Values of mean nearest-neighbour distance and density for 10 crystals of space group I-42m follow. They were calculated with SevenNet-l3i5 in SevenNet 0.13.0. The mean atomic mass is not calculated but follows from the formula.

| crystal | mean nearest-neighbour distance (Å) | density (g/cm³) | mean atomic mass (u) |
|---|---|---|---|
| ZrHf3Se8 | 2.6917 | 7.3 | 105 |
| GaCuHg2S4 | 2.4003 | 6.0 | 83 |
| GaInCu2Se4 | 2.4677 | 5.4 | 78 |
| ZrHf3S8 | 2.5579 | 5.9 | 74 |
| Hf3TiS8 | 2.4670 | 5.7 | 70 |
| TiFeCu2Se4 | 2.4384 | 5.1 | 68 |
| BaSrHf2O6 | 2.2257 | 7.8 | 68 |
| ZrHf3O8 | 2.0619 | 9.2 | 63 |
| InAg2AsO4 | 2.0273 | 5.7 | 59 |
| KNb2BiO6 | 2.1713 | 6.6 | 53 |

ZrHf3O8 has the highest density (9.2 g/cm³), TiFeCu2Se4 the lowest density (5.1 g/cm³). These entries show no clear dependence of the mean nearest-neighbour distance on the density.

Along ZrHf3O8 9.2 g/cm³, ZrHf3S8 5.9 g/cm³, ZrHf3Se8 7.3 g/cm³, where one element descends its group, the density does not change monotonically. The 4 crystals that contain oxygen have a mean density of 7.3 g/cm³, the others one of 5.9 g/cm³.